# Calculated mean nearest-neighbour distances of crystals of four elements

We calculate the mean nearest-neighbour distances of 8 crystals of four elements with PBEsol, using VASP 6.6.1, and collect the results in the table below. We compute the mean atomic mass from the formula rather than from the simulations.

```
crystal            mean nearest-neighbour distance (Å)  mean atomic mass (u)
WMoSO3 (Amm2)                                    2.037                    60
NiAuPdSb (P3m1)                                  2.588                   121
GaSb3Te4Se2 (Cm)                                 2.805                   110
La2AlFeO6 (I4/m)                                 2.013                    46
LiNiAgTe2 (C2/m)                                 2.639                    86
AlInAg2Se4 (Aem2)                                2.462                    84
RbKNb2O6 (Amm2)                                  2.099                    41
Zn2Cd2SeS3 (R3m)                                 2.415                    66
```

The largest value of the mean nearest-neighbour distance belongs to GaSb3Te4Se2 (2.805 Å) and the smallest to La2AlFeO6 (2.013 Å). The table shows a tendency for the mean nearest-neighbour distance to increase with the mean atomic mass. A case that does not fit is the comparison of WMoSO3 (mean atomic mass 60 u, mean nearest-neighbour distance 2.037 Å) with RbKNb2O6 (mean atomic mass 41 u, mean nearest-neighbour distance 2.099 Å), where the higher mean atomic mass is accompanied by a smaller mean nearest-neighbour distance.